This table covers 15 phosphorus vacancies. For each, it gives the maximum shift of a host atom and maximum gap near the Fermi level. We calculated them with PBE in VASP 6.6.1.

\begin{tabular}{lrrrr}
\hline
crystal & crystal structure & defect & max. shift of a host atom (Å) & max. gap near the Fermi level (eV) \\
\hline
Ga2AsP & P3m1 & P vacancy, cell of 35 atoms & 0.63 & 0.26 \\
Al3PN2 & Imm2 & P vacancy, cell of 29 atoms & 0.35 & 0.37 \\
Al3GaP2N2 & Pm & P vacancy (next to 4 Al), cell of 31 atoms & 0.33 & 0.33 \\
GaAlP2 & P3m1 & P vacancy (next to 3 Al and 1 Ga), cell of 35 atoms & 0.20 & 0.94 \\
AlGaInP3 & Imm2 & P vacancy (next to 2 Al and 2 Ga), cell of 29 atoms & 0.27 & 0.82 \\
B6P & R-3m & P vacancy, cell of 27 atoms & 0.05 & 0.37 \\
MgMo2P2O10 & P1 & P vacancy (site 1 of 2), cell of 29 atoms & 0.52 & 1.90 \\
GaP & R-3m & P vacancy, cell of 27 atoms & 0.39 & 0.46 \\
In2AsP & R3m & P vacancy, +3\% biaxial strain in the (0001) plane, cell of 27 atoms & 0.70 & 0.61 \\
Al7As3P4 & R3m & P vacancy (site 2 of 4), cell of 41 atoms & 0.49 & 0.56 \\
AlGa4P5 & Imm2 & P vacancy (next to 2 Al and 2 Ga), cell of 29 atoms & 0.24 & 0.62 \\
GaInP2 & P3m1 & P vacancy (site 6 of 6), cell of 35 atoms & 0.38 & 0.55 \\
MgSnP2 & I-42d & P vacancy, cell of 31 atoms & 0.36 & 0.66 \\
Mg2ZnAsP & P3m1 & P vacancy, cell of 29 atoms & 0.31 & 0.61 \\
Si2P2O & Cmc2\_1 & P vacancy, cell of 29 atoms & 0.72 & 0.82 \\
\hline
\end{tabular}

The maximum gap near the Fermi level and the maximum shift of a host atom show no clear relation in this table. With 0.61 eV and 0.62 eV, the P vacancy in In2AsP and the P vacancy in AlGa4P5 hardly differ in maximum gap near the Fermi level. In maximum shift of a host atom they clearly do, with 0.70 Å and 0.24 Å.